### Work function and density of states near the Fermi level computed for films that contain gallium

This table contains calculated values of work function and density of states near the Fermi level for 7 films that contain gallium. The calculations used revPBE and were carried out in SIESTA. Prior to these calculations, all structures were relaxed with PBEsol.

```
crystal            crystal structure                     film  work function (eV)  DOS within 0.2 eV of the Fermi level (states/eV per atom)
GaPd2Sb(100)                  Pmn2_1                    3.7 Å                 4.2                                                       0.48
Ga10In3C2(0001)                    –  12 Å, In at the surface                 3.2                                                       0.30
TiGa(110)                     P4/mmm                    3.9 Å                 3.6                                                       2.09
Ga10Sn3C2(0001)                    –  12 Å, Sn at the surface                 4.5                                                       0.47
GaIn2Te2Se(11-20)               P3m1                    6.3 Å                 4.3                                                       0.17
GaInPt(110)             half-Heusler                    8.7 Å                 4.0                                                       0.39
GaB2N3(110)                        –   8 Å, Ga at the surface                 2.7                                                       0.20
```

The largest work function in the table belongs to Ga10Sn3C2(0001) (4.5 eV), the smallest to GaB2N3(110) (2.7 eV). Sorting the entries by density of states near the Fermi level does not produce any recognizable order in work function.